Here we compare 10 crystals of space group P-6m2 in terms of their volume per atom, formation energy and density. The values were computed with PBEsol, using VASP 6.6.1. Only the mean atomic mass is not a calculated quantity here. It is determined by the chemical formula.

| crystal | volume per atom (Å³) | formation energy (eV/atom) | mean atomic mass (u) | density (g/cm³) |
|---|---|---|---|---|
| NaMg14Nb | 22.11 | 0.1100 | 28.51 | 2.14 |
| AlCo6P4 | 10.89 | −0.6778 | 45.86 | 6.99 |
| GaAg2Si2B | 16.05 | 0.5656 | 58.74 | 6.08 |
| ZrCo6Si2Ge4 | 12.40 | −0.5139 | 60.89 | 8.15 |
| NbNi6Mo | 11.66 | −0.1926 | 67.63 | 9.63 |
| GaSb2P3 | 24.52 | 0.2208 | 67.69 | 4.58 |
| Al3Ir | 15.16 | −0.2938 | 68.29 | 7.48 |
| Hf3MoN4 | 10.93 | −1.4813 | 85.93 | 13.05 |
| ZrCo6Si2Pb4 | 15.20 | 0.0882 | 102.29 | 11.17 |
| InCdAu2Sn | 22.53 | −0.1943 | 147.98 | 10.91 |

The volume per atom is largest for GaSb2P3 (24.52 Å³) and smallest for AlCo6P4 (10.89 Å³). Crystals with a higher formation energy mostly show a larger volume per atom too, even if a few do not follow this pattern. A counterexample is provided by GaAg2Si2B and InCdAu2Sn. With a formation energy of 0.5656 eV/atom, GaAg2Si2B lies above InCdAu2Sn at −0.1943 eV/atom, but its volume per atom, at 16.05 Å³, is smaller than the 22.53 Å³ found for InCdAu2Sn. Likewise, NbNi6Mo and Al3Ir do not follow the general pattern: the formation energy is higher for NbNi6Mo (−0.1926 eV/atom) than for Al3Ir (−0.2938 eV/atom), while the volume per atom is smaller for NbNi6Mo (11.66 Å³) than for Al3Ir (15.16 Å³). If we separate out the 3 crystals that contain cobalt, their mean volume per atom comes to 12.83 Å³, while the rest average 17.57 Å³.